Using GPAW with PBEsol, we computed the density of states near the Fermi level, distance to the site's neighbours and change in volume per atom of 10 point defects in crystals that contain germanium. The table gives the values.

| crystal | crystal structure | defect | DOS within 0.4 eV of the Fermi level (states/eV per atom) | mean distance to neighbours (Å) | change in volume (%) |
|---|---|---|---|---|---|
| Ge3C2S2 | P3 | Sb-doped, cell of 28 atoms | 0.11 | 2.55 | 2.13 |
| Si2Ge5C | P3m1 | 5% In | 0.14 | 2.16 | 1.18 |
| Si4GeSn3 | P3m1 | 16.7% In | 0.15 | 2.59 | −0.22 |
| Ge | R-3 | 3.12% Sn | 0.16 | 2.65 | 1.38 |
| Si7Ge3Sn2 | P3m1 | 4.76% P | 0.17 | 2.46 | −0.28 |
| SiGe2C | R3m | 25% S | 0.20 | 2.18 | 8.99 |
| Ta2W2Si5Ge3 | Pm | 20% Al | 0.30 | 2.71 | 1.49 |
| Cu3Ge | P-6m2 | 3.7% Fe | 0.37 | 2.60 | 0.10 |
| SrPd2Ge2 | I4/mmm | Ba-doped, cell of 25 atoms | 0.55 | 3.44 | 1.44 |
| Hf3Ge2 | P4/mbm | 16.7% Zr | 0.63 | 2.79 | 0.45 |

In most cases, the crystals with the larger distance to the site's neighbours also showed the higher density of states near the Fermi level. The trend did not hold for Si4GeSn3 with 16.7% In and SiGe2C with 25% S: Si4GeSn3 with 16.7% In had the larger distance to the site's neighbours (2.59 Å, against 2.18 Å for SiGe2C with 25% S), but its density of states near the Fermi level, 0.15 states/eV per atom, was lower than that of SiGe2C with 25% S, 0.20 states/eV per atom. Ge with 3.12% Sn and Cu3Ge with 3.7% Fe had nearly the same distance to the site's neighbours (2.65 Å and 2.60 Å) but clearly different densities of states near the Fermi level (0.16 states/eV per atom and 0.37 states/eV per atom). The density of states near the Fermi level ranged from 0.11 states/eV per atom for Sb-doped Ge3C2S2 to 0.63 states/eV per atom for Hf3Ge2 with 16.7% Zr.